We calculated Fermi velocity and density of states near the Fermi level for 18 crystals of two elements with r2SCAN, using VASP 6.6.1. The table gives the results. Before the calculations, each structure was relaxed with PBE. Mean atomic masses are taken from the formulas, not from the calculations.

```
crystal,structure,mean Fermi velocity (×10⁵ m/s),mean atomic mass (u),DOS within 0.2 eV of the Fermi level (states/eV per atom)
SiC,WC type,11.324,20,0.27
NiMo,P4/nmm,2.191,77,1.21
TiH2,fluorite,1.962,17,0.56
Mo2N,R-3m,4.048,69,0.55
LaHg,CsCl type,3.189,170,1.36
Al3Ni,Imm2,7.224,35,0.37
MgB2,P6/mmm,8.731,15,0.22
TiS,NiAs type,2.739,40,0.58
CoPd,P3m1,3.733,83,0.80
RhRu2,CdI2 type,5.441,102,1.05
LiZn,Fd-3m,10.464,36,0.30
AgPt,R-3m,8.810,151,0.39
WMo3,R-3m,7.839,118,0.52
AlSb,I-4m2,12.119,74,0.37
CrAs,NiAs type,4.300,63,0.49
CrRe2,P-3m1,4.580,141,0.95
FeCo3,P-3m1,3.086,58,0.93
Cu2Pt,CdI2 type,8.496,107,0.35
```

The Fermi velocity ranges from 1.962 ×10⁵ m/s for TiH2 to 12.119 ×10⁵ m/s for AlSb. In most cases, the density of states near the Fermi level decreases as the Fermi velocity increases.

The trend does not hold for RhRu2 and TiH2. With 5.441 ×10⁵ m/s against 1.962 ×10⁵ m/s, the Fermi velocity of RhRu2 is higher, while its density of states near the Fermi level, 1.05 states/eV per atom against 0.56 states/eV per atom, is higher. Likewise, AlSb combines a higher Fermi velocity than MgB2 (12.119 ×10⁵ m/s versus 8.731 ×10⁵ m/s) with a higher density of states near the Fermi level (0.37 states/eV per atom versus 0.22 states/eV per atom).